## Calculated elastic constant C44, lattice parameter a, formation energy and elastic constant C13 for crystals of space group P-4m2 that contain arsenic

This table contains calculated values of the elastic constant C44, lattice parameter a, formation energy and elastic constant C13 for 12 crystals of space group P-4m2 that contain arsenic. The calculations were made with PET-OMat-S in UPET 0.3.1.

| crystal | C44 (GPa) | a (Å) | formation energy (eV/atom) | C13 (GPa) |
|---|---|---|---|---|
| Fe2CuAuAs2 | 20.6 | 3.5188 | 0.1933 | 89 |
| Mn2CuAuAs2 | 7.9 | 3.6337 | 0.0237 | 60 |
| In2AsP | 37.6 | 4.2945 | -0.2263 | 40 |
| Al3GaSb2As2 | 42.1 | 4.2296 | -0.2829 | 41 |
| Na2FeCoAs2 | 24.2 | 3.9282 | -0.3198 | 29 |
| Na2CoNiAs2 | 21.3 | 4.0060 | -0.3486 | 33 |
| Na2MnCoAs2 | 24.6 | 3.9394 | -0.3528 | 27 |
| Ga2AsP | 53.9 | 3.9795 | -0.3679 | 46 |
| Mg4ZnCdAs4 | 32.2 | 3.9223 | -0.3803 | 37 |
| Al2AsP | 54.5 | 3.9725 | -0.5482 | 54 |
| Al3AsP2 | 56.4 | 3.9461 | -0.5735 | 57 |
| ZrHfAlAsTe2 | 62.7 | 3.8847 | -0.7658 | 58 |

The highest formation energy in the table is found for Fe2CuAuAs2 (0.1933 eV/atom), the lowest for ZrHfAlAsTe2 (-0.7658 eV/atom). A tendency is seen for the formation energy to be lower in crystals whose elastic constant C44 is higher. This does not hold for In2AsP and Na2CoNiAs2. The elastic constant C44 of In2AsP is higher, 37.6 GPa against 21.3 GPa, while its formation energy is higher, -0.2263 eV/atom against -0.3486 eV/atom. In addition, Al3GaSb2As2 deviates from the tendency when compared with Na2MnCoAs2. Its elastic constant C44 is higher (42.1 GPa compared with 24.6 GPa), whereas its formation energy is higher than that of Na2MnCoAs2 (-0.2829 eV/atom compared with -0.3528 eV/atom). The formation energy rises steadily in the series Al2AsP -0.5482 eV/atom, Ga2AsP -0.3679 eV/atom, In2AsP -0.2263 eV/atom, in which a single element is replaced by the next one down its group. Averaged over the 4 crystals that contain aluminium, the formation energy is -0.5426 eV/atom. Over the other crystals it is -0.2223 eV/atom. No statement on whether these crystals can be made is implied by the calculations. Some of them have not been made and exist only on paper.